**Crystals of space group R-3m that contain nitrogen: calculated Poisson's ratio and elastic constant C11**

The table lists the Poisson's ratio and elastic constant C11 of 17 crystals of space group R-3m that contain nitrogen, calculated with MACE-MPA-0 in MACE.

```
crystal	Poisson's ratio	C11 (GPa)
ZrMoN2	0.3599	322.70
V5CN4	0.3574	401.44
Y4GaN5	0.3136	268.03
Zr2V3N5	0.3134	355.20
ZrHf4N5	0.2956	438.67
Y4AlN5	0.2803	291.00
ZrHf2Ti2N5	0.2801	436.09
Ga4InN5	0.2782	359.38
Sc2Al2InN5	0.2761	394.70
Hf5B4N	0.2705	280.71
YSc2GaN4	0.2701	326.35
Y3In2N5	0.2685	279.25
Sc3In2N5	0.2471	365.94
Ti3AlN4	0.2416	406.05
Y4InN5	0.2379	299.42
Sc3AlN4	0.2175	426.38
Hf5C4N	0.2149	550.49
```

The highest Poisson's ratio in the table belongs to ZrMoN2 (0.3599), the lowest to Hf5C4N (0.2149). The data give no sign of a clear connection between Poisson's ratio and elastic constant C11. In Poisson's ratio, Sc3AlN4 and Hf5C4N are close, at 0.2175 and 0.2149, yet in elastic constant C11 they are well apart, at 426.38 GPa and 550.49 GPa. In the series Y4AlN5 0.2803, Y4GaN5 0.3136, Y4InN5 0.2379, one element moves down its group, but the Poisson's ratio neither rises nor falls throughout.